**Density of states near the Fermi level, net spin moment per atom and work function of films that contain cobalt**

Here is a table of 7 films that contain cobalt with their density of states near the Fermi level, net spin moment per atom and work function, all calculated with PW91 in SIESTA 5.4.2. For the structures themselves, a relaxation with PBEsol was done first, and these calculations start from it.

```
crystal        crystal structure                     film  DOS within 0.2 eV of the Fermi level (states/eV per atom)  net moment per atom (μB)  work function (eV)
BaCo2As2(101)             I4/mmm                   11.1 Å                                                        0.8                       0.1                3.64
CoCuAg2(010)                C2/m                    5.4 Å                                                        0.9                       0.4                4.06
KMnCoAs2(100)              I-4m2                    3.8 Å                                                        0.5                       0.9                4.09
InFeCo2(110)             Heusler                    8.3 Å                                                        0.9                       1.3                4.36
FeCo2(0001)                    –  12 Å, Co at the surface                                                        1.2                       2.0                4.87
Fe2CoRh(110)              P4/mmm                    4.1 Å                                                        0.7                       2.2                4.52
Fe3Co(110)                P4/mmm                    4.0 Å                                                        1.0                       2.5                4.55
```

The net spin moment per atom is largest for Fe3Co(110), with 2.5 μB, and smallest for BaCo2As2(101), with 0.1 μB. In most cases, a crystal whose work function is larger also has a net spin moment per atom that is larger. FeCo2(0001) and Fe2CoRh(110) are a case where the trend breaks. Although FeCo2(0001) has the larger work function, at 4.87 eV versus 4.52 eV, its net spin moment per atom is smaller, at 2.0 μB versus 2.2 μB. Among the crystals, 4 contain iron. Their average net spin moment per atom is 2.0 μB, against 0.5 μB for the rest of the table.